The table gives the degree of spin polarisation near the Fermi level, maximum atomic spin moment and mean nearest-neighbour distance of 12 crystals of space group P-6m2, all of which I computed at the PBE+D3(BJ) level using VASP.

```json
[
  {"crystal": "GaCuS2", "degree of spin polarisation (%)": 18.3, "max. spin moment of an atom (μB)": 0.2, "mean nearest-neighbour distance (Å)": 2.258},
  {"crystal": "VMnS4", "degree of spin polarisation (%)": 22.6, "max. spin moment of an atom (μB)": 1.1, "mean nearest-neighbour distance (Å)": 2.298},
  {"crystal": "TaFeS4", "degree of spin polarisation (%)": 16.0, "max. spin moment of an atom (μB)": 1.5, "mean nearest-neighbour distance (Å)": 2.366},
  {"crystal": "VAlS4", "degree of spin polarisation (%)": 35.3, "max. spin moment of an atom (μB)": 0.7, "mean nearest-neighbour distance (Å)": 2.372},
  {"crystal": "VReSe2S2", "degree of spin polarisation (%)": 11.2, "max. spin moment of an atom (μB)": 0.7, "mean nearest-neighbour distance (Å)": 2.430},
  {"crystal": "TaReSe2S2", "degree of spin polarisation (%)": 20.9, "max. spin moment of an atom (μB)": 0.3, "mean nearest-neighbour distance (Å)": 2.491},
  {"crystal": "CrWAs2Cl2", "degree of spin polarisation (%)": 10.0, "max. spin moment of an atom (μB)": 0.5, "mean nearest-neighbour distance (Å)": 2.505},
  {"crystal": "VReTe2S2", "degree of spin polarisation (%)": 22.6, "max. spin moment of an atom (μB)": 0.7, "mean nearest-neighbour distance (Å)": 2.536},
  {"crystal": "VWTe2S2", "degree of spin polarisation (%)": 34.0, "max. spin moment of an atom (μB)": 0.7, "mean nearest-neighbour distance (Å)": 2.547},
  {"crystal": "TaReSe4", "degree of spin polarisation (%)": 9.6, "max. spin moment of an atom (μB)": 0.4, "mean nearest-neighbour distance (Å)": 2.553},
  {"crystal": "TiMoTe2S2", "degree of spin polarisation (%)": 30.9, "max. spin moment of an atom (μB)": 0.2, "mean nearest-neighbour distance (Å)": 2.579},
  {"crystal": "VGaTe4", "degree of spin polarisation (%)": 28.2, "max. spin moment of an atom (μB)": 0.8, "mean nearest-neighbour distance (Å)": 2.757}
]
```

A nearly identical mean nearest-neighbour distance (2.366 Å for TaFeS4, 2.372 Å for VAlS4) does not imply a similar maximum atomic spin moment: the values are 1.5 μB and 0.7 μB. No consistent trend links the mean nearest-neighbour distance to the maximum atomic spin moment among these crystals.